Results for crystals that contain carbon: elastic constant C12 and c-axis product of resistivity and mean free path

The table lists the elastic constant C12 and c-axis product of resistivity and mean free path of 11 crystals that contain carbon. All values come from calculations with PBEsol in the unnamed code.

```json
[
  {"crystal": "TiNbC", "structure": "R3m", "C12 (GPa)": 134.8, "c-axis product of resistivity and mean free path (×10⁻¹⁶ Ω m²)": 8.2},
  {"crystal": "NbVC", "structure": "P3m1", "C12 (GPa)": 145.6, "c-axis product of resistivity and mean free path (×10⁻¹⁶ Ω m²)": 19.9},
  {"crystal": "TaVC", "structure": "P3m1", "C12 (GPa)": 149.2, "c-axis product of resistivity and mean free path (×10⁻¹⁶ Ω m²)": 23.9},
  {"crystal": "ZrWC", "structure": "P3m1", "C12 (GPa)": 157.3, "c-axis product of resistivity and mean free path (×10⁻¹⁶ Ω m²)": 31.3},
  {"crystal": "Ti2MoCN2", "structure": "P3m1", "C12 (GPa)": 158.3, "c-axis product of resistivity and mean free path (×10⁻¹⁶ Ω m²)": 9.2},
  {"crystal": "NbAlPC", "structure": "P3m1", "C12 (GPa)": 164.6, "c-axis product of resistivity and mean free path (×10⁻¹⁶ Ω m²)": 10.5},
  {"crystal": "HfTa2CN2", "structure": "P3m1", "C12 (GPa)": 178.5, "c-axis product of resistivity and mean free path (×10⁻¹⁶ Ω m²)": 7.5},
  {"crystal": "HfTi2CN2", "structure": "I4mm", "C12 (GPa)": 192.5, "c-axis product of resistivity and mean free path (×10⁻¹⁶ Ω m²)": 18.2},
  {"crystal": "ZrTaCN", "structure": "P4/mmm", "C12 (GPa)": 250.4, "c-axis product of resistivity and mean free path (×10⁻¹⁶ Ω m²)": 7.0},
  {"crystal": "Nb2VCN2", "structure": "I4mm", "C12 (GPa)": 273.7, "c-axis product of resistivity and mean free path (×10⁻¹⁶ Ω m²)": 7.9},
  {"crystal": "TaVCN", "structure": "P-6m2", "C12 (GPa)": 294.1, "c-axis product of resistivity and mean free path (×10⁻¹⁶ Ω m²)": 4.6}
]
```

Crystals with a higher elastic constant C12 tend to have a smaller c-axis product of resistivity and mean free path, though not in every case. ZrWC runs against this trend. Its elastic constant C12 is higher than that of TiNbC (157.3 GPa against 134.8 GPa), yet its c-axis product of resistivity and mean free path is larger (31.3 ×10⁻¹⁶ Ω m² against 8.2 ×10⁻¹⁶ Ω m²). The tendency fails for HfTi2CN2 and Ti2MoCN2 too. Here HfTi2CN2 has the higher elastic constant C12, 192.5 GPa against 158.3 GPa, but its c-axis product of resistivity and mean free path (18.2 ×10⁻¹⁶ Ω m²) is larger than that of Ti2MoCN2 (9.2 ×10⁻¹⁶ Ω m²). The c-axis product of resistivity and mean free path ranges from 4.6 ×10⁻¹⁶ Ω m² for TaVCN to 31.3 ×10⁻¹⁶ Ω m² for ZrWC. Compare ZrWC and Ti2MoCN2. Their elastic constants C12 almost agree, 157.3 GPa against 158.3 GPa, but their c-axis products of resistivity and mean free path differ clearly, 31.3 ×10⁻¹⁶ Ω m² against 9.2 ×10⁻¹⁶ Ω m².